## Calculated formation energy and mean nearest-neighbour distance of crystals that contain silicon

The table lists the formation energy and mean nearest-neighbour distance of 15 crystals that contain silicon, calculated with PBE in CP2K.

```
crystal       structure  formation energy (eV/atom)  mean nearest-neighbour distance (Å)
SiC                  Cm                       0.457                                 1.75
TiMoSi2            Pmmm                      -0.322                                 2.57
Si2GePb3C6         P31m                       0.946                                 2.01
Nb4Zn3Al6Si3       Pmm2                      -0.323                                 2.64
Ta4Si3Ge           Pmmm                      -0.189                                 2.59
Ru2SiGe            P2_1                      -0.398                                 2.43
Hf2SiGeO8          Pmmm                      -2.641                                 1.93
CoSi2              Cmce                      -0.367                                 2.35
ZrTi3Si4             Pm                      -0.801                                 2.52
LaPt2Si            R-3m                      -0.971                                 2.69
NiIrSiGe             Pm                      -0.447                                 2.39
CoPd2PtSi4           Pm                      -0.539                                 2.38
Zn4Si3GeP8          P-4                      -0.315                                 2.31
ZrTaWSi6             P2                      -0.438                                 2.57
CoNiPt2Si8          R3m                      -0.371                                 2.37
```

Si2GePb3C6 has the highest formation energy in the set, 0.946 eV/atom, while Hf2SiGeO8 has the lowest formation energy, -2.641 eV/atom. Sorting by the formation energy gives no clear order in the mean nearest-neighbour distance.